Here we look at 15 point defects in crystals that contain oxygen. Their maximum atomic spin moment and gap between filled and empty levels were calculated with r2SCAN in the unnamed code and are given in the table.

| crystal | crystal structure | defect | max. spin moment of an atom (μB) | gap between filled and empty levels (eV) |
|---|---|---|---|---|
| Y2CN2O2 | P6_3/mmc | B-doped, cell of 42 atoms | 0.205 | 0.00 |
| K3NaSe2O8 | P-3m1 | V-doped, cell of 42 atoms | 0.392 | 0.00 |
| YAlO3 | R32 | Mg-doped, cell of 40 atoms | 0.097 | 0.00 |
| LiNbO3 | R3c | Pt-doped, cell of 70 atoms | 0.737 | 0.00 |
| CaSeO4 | I4_1/a | Ca vacancy, cell of 23 atoms | 0.285 | 0.04 |
| Ta2O5 | Cmmm | 25% Pd | 0.287 | 0.15 |
| LiLa2FeO6 | R-3 | La vacancy, cell of 39 atoms | 2.389 | 0.26 |
| YScSiO5 | C2 | Cl-doped, cell of 32 atoms | 0.275 | 0.63 |
| In2O3 | R-3c | 6.25% Au | 0.886 | 0.64 |
| CaAl2O4 | P2_1/m | Ag-doped, cell of 28 atoms | 0.438 | 0.81 |
| SrAl4O7 | C2/c | Pb-doped, cell of 48 atoms | 0.268 | 0.84 |
| KNbO3 | Amm2 | N-doped, cell of 40 atoms | 0.672 | 0.86 |
| ScInSi2O7 | C2 | Sc interstitial, cell of 34 atoms | 0.268 | 0.92 |
| MgAl2O4 | Cmcm | Co-doped, cell of 70 atoms | 2.974 | 1.14 |
| Li2PNO2 | Cmc2_1 | N interstitial, cell of 49 atoms | 0.210 | 1.52 |

Sorting by maximum atomic spin moment leaves the gap between filled and empty levels without a clear pattern.